Calculated values: work function, density of states near the Fermi level and surface energy of films with (100) faces that contain germanium

For 9 films with (100) faces that contain germanium, the work function, density of states near the Fermi level and surface energy were computed with PBEsol using GPAW 26.7.0, and the results are given in the table.

\begin{tabular}{lrrrrr}
\hline
crystal & crystal structure & film & work function (eV) & DOS within 0.2 eV of the Fermi level (states/eV per atom) & surface energy (J/m²) \\
\hline
Ti2SiGe(100) & C2/m & 4.4 Å & 3.69 & 0.524 & 1.1 \\
CoPdGe2(100) & P2\_1 & 9.5 Å & 4.71 & 0.720 & 1.3 \\
Pt2Ge3(100) & Pnma & 8.2 Å & 4.86 & 0.594 & 1.9 \\
MnFeGe4(100) & I422 & 11.7 Å & 4.64 & 0.655 & 1.7 \\
TiSiGe(100) & C2/c & 4.2 Å & 4.38 & 0.667 & 1.7 \\
WGe2(100) & I4/mmm & 6.6 Å & 4.86 & 0.745 & 2.3 \\
CoPtSiGe(100) & Pmn2\_1 & 8.7 Å & 4.83 & 0.600 & 2.0 \\
Si3GeC2(100) & Imm2 & 4.8 Å & 5.20 & 0.497 & 1.8 \\
WSiGe(100) & I4mm & 6.5 Å & 4.91 & 0.732 & 2.6 \\
\hline
\end{tabular}

Across the table, the surface energy is usually higher where the work function is larger. Compared with WGe2(100), Si3GeC2(100) has a larger work function (5.20 eV versus 4.86 eV) but a lower surface energy (1.8 J/m² versus 2.3 J/m²), contrary to the general pattern.